The following table summarizes calculated maximum atomic spin moments for 9 crystals of two elements. The calculations employed PBE+U as implemented in GPAW. Structural relaxation preceded the present calculations and was carried out with PBEsol. Unlike the other columns, the mean atomic mass is determined by the formula alone and not by the calculations.

| crystal | structure | max. spin moment of an atom (μB) | mean atomic mass (u) |
|---|---|---|---|
| MnF2 | rutile | 4.56 | 30.98 |
| MnO | rock salt | 4.51 | 35.47 |
| FeO | R-3m | 3.65 | 35.92 |
| FeF2 | rutile | 3.64 | 31.28 |
| FeO | P4_2/mmc | 3.61 | 35.92 |
| CoF2 | rutile | 2.70 | 32.31 |
| NiF2 | rutile | 1.84 | 32.23 |
| NiO | R-3m | 1.75 | 37.35 |
| VO2 | rutile | 1.17 | 27.65 |

The largest maximum atomic spin moment in the table, 4.56 μB, belongs to MnF2, and the smallest, 1.17 μB, to VO2. The present results reveal no clear association between mean atomic mass and maximum atomic spin moment.